Crystals of two elements: transverse speed of sound, Poisson's ratio and density

For 10 crystals of two elements, the transverse speed of sound, Poisson's ratio and density given here were computed with PET-OMat-S, using UPET.

```
crystal	structure	transverse speed of sound (km/s)	Poisson's ratio	density (g/cm³)
Mn2Fe3	C2/m	3.03	0.31	8.203
TaMo2	P4/mmm	2.59	0.34	12.515
Nb3Si	Pm-3n	2.77	0.35	7.560
Al5Fe3	P4/mmm	4.56	0.22	5.012
GeO2	Pbcn	4.50	0.26	6.067
Si3P4	P6_3	3.96	0.29	2.278
CoSi2	fluorite	4.01	0.30	4.973
AlN	rock salt	6.81	0.18	4.043
Sn3N4	P31c	2.90	0.32	5.625
VCo2	CdI2 type	1.94	0.42	8.165
```

The highest transverse speed of sound in the set belongs to AlN (6.81 km/s), and the lowest belongs to VCo2 (1.94 km/s). As a rule, though with exceptions, a crystal whose Poisson's ratio is higher has a lower transverse speed of sound. Compare Nb3Si with TaMo2. The former has the higher Poisson's ratio, 0.35 against 0.34, but its transverse speed of sound is higher, 2.77 km/s against 2.59 km/s.